The table lists the elastic constant C44 and Young's modulus of 9 crystals that contain tin, which I calculated with MACE-MPA-0 in MACE.

| crystal | structure | C44 (GPa) | Young's modulus (GPa) |
|---|---|---|---|
| CaSnO3 | cubic perovskite | 71.4 | 210 |
| Sr3Ta2SnO9 | P4/mmm | 55.5 | 186 |
| Cd2SnO4 | spinel | 37.4 | 92 |
| InCoSn2 | P-6m2 | 23.8 | 56 |
| NbSn3S8 | R-3m | 17.6 | 56 |
| SnPb2Se3 | P-3m1 | 32.3 | 54 |
| GeSn | R-3m | 15.4 | 43 |
| Ge5Sn7 | P3m1 | 11.8 | 40 |
| La2AgAu4Sn | R-3m | 8.7 | 31 |

CaSnO3 has the highest Young's modulus in the table (210 GPa), and La2AgAu4Sn has the lowest Young's modulus (31 GPa). In general, where the elastic constant C44 is higher, the Young's modulus tends to be higher too.

Compared with NbSn3S8, SnPb2Se3 has a higher elastic constant C44 (32.3 GPa against 17.6 GPa) and still a Young's modulus that is lower (54 GPa against 56 GPa). The 3 crystals that contain oxygen have a mean Young's modulus of 163 GPa, the others one of 47 GPa.